Calculated mean nearest-neighbour distance, density, band gap and formation energy for crystals of space group P-6m2 that contain lead

This table holds mean nearest-neighbour distance, density, band gap and formation energy of 11 crystals of space group P-6m2 that contain lead. Each value is an r2SCAN result from VASP.

```
crystal,mean nearest-neighbour distance (Å),density (g/cm³),band gap (eV),formation energy (eV/atom)
Ag2SiPbO4,2.0199,6.913,0.8,-0.92
Ag2GePbO4,2.0797,7.299,0.6,-0.69
HfAg2PbO4,2.1638,8.311,0.5,-1.39
Ag2SnPbO4,2.1695,7.506,0.4,-0.76
SrPt2PbO6,2.1718,9.107,1.3,-1.20
SrSn2PbO6,2.2328,6.860,3.1,-1.72
Pd8SiPb3,2.6281,11.991,0.0,-0.27
Pt4GePb,2.6677,17.335,0.0,-0.01
La2Cu2SnPb,2.8949,7.929,0.0,-0.61
InAgPb2,2.9212,9.382,0.0,0.08
KPb2PCl2,3.0195,5.308,0.5,-1.07
```

As a rule, where the formation energy is higher, the band gap is smaller. Ag2SiPbO4 and HfAg2PbO4 go against this. Ag2SiPbO4 has the higher formation energy (-0.92 eV/atom against -1.39 eV/atom), yet its band gap is larger: 0.8 eV against 0.5 eV. Mean formation energy: -1.11 eV/atom for the 6 crystals that contain oxygen, -0.38 eV/atom for the others. Whether every one of these crystals can be made is not shown by such calculations. Some are known only on paper.